# Computed band gaps of crystals that contain indium

Calculated values (PBE0, VASP) of the band gaps are listed for 7 crystals that contain indium. The crystal structures were relaxed beforehand with r2SCAN. The mean atomic mass follows directly from the formula and was not calculated.

| crystal | structure | band gap (eV) | mean atomic mass (u) |
|---|---|---|---|
| GaIn2Sb3 | I-4m2 | 0.84 | 110.8 |
| In3As2P | I-4m2 | 1.35 | 87.5 |
| InCu7O4 | C2/m | 1.86 | 52.0 |
| GaInCu2S4 | I-42m | 2.11 | 55.0 |
| YSc6InN8 | C2/m | 2.14 | 36.6 |
| Y2Sc3InN6 | C2/m | 2.26 | 42.6 |
| Y2GaInO6 | R3 | 5.22 | 45.8 |

The largest band gap belongs to Y2GaInO6, at 5.22 eV. The smallest belongs to GaIn2Sb3, at 0.84 eV. In most cases, the crystal with the larger band gap has the lower mean atomic mass. An exception: the band gap of Y2GaInO6 is larger than that of YSc6InN8 (5.22 eV against 2.14 eV), but its mean atomic mass is higher (45.8 u against 36.6 u).